# Results for crystals that contain oxygen: mean nearest-neighbour distance and density

What follows is a table of 9 crystals that contain oxygen together with their mean nearest-neighbour distance and density, each value calculated with SevenNet-0 in SevenNet.

```
crystal,structure,mean nearest-neighbour distance (Å),density (g/cm³)
GaInO3,R3c,1.9922,6.705
K3TaNb2O9,P4/mmm,2.1892,5.239
ZrSiO4,P6_3mc,1.6906,2.114
Zr3HfO8,Pmmm,2.2109,7.134
Hf2TiVO8,Imm2,1.9740,6.905
ScPb2BiO6,P4/mmm,2.2373,8.493
Ti2GeO6,C2,1.7849,2.654
SiGeO4,P3,1.6573,2.659
Ti2MnSnO6,R3,1.9769,4.976
```

For most pairs of crystals in the table, the one whose mean nearest-neighbour distance is larger also has the higher density. The comparison between K3TaNb2O9 and Hf2TiVO8 departs from this pattern, since K3TaNb2O9 has the larger mean nearest-neighbour distance, 2.1892 Å against 1.9740 Å, while its density is lower, 5.239 g/cm³ against 6.905 g/cm³.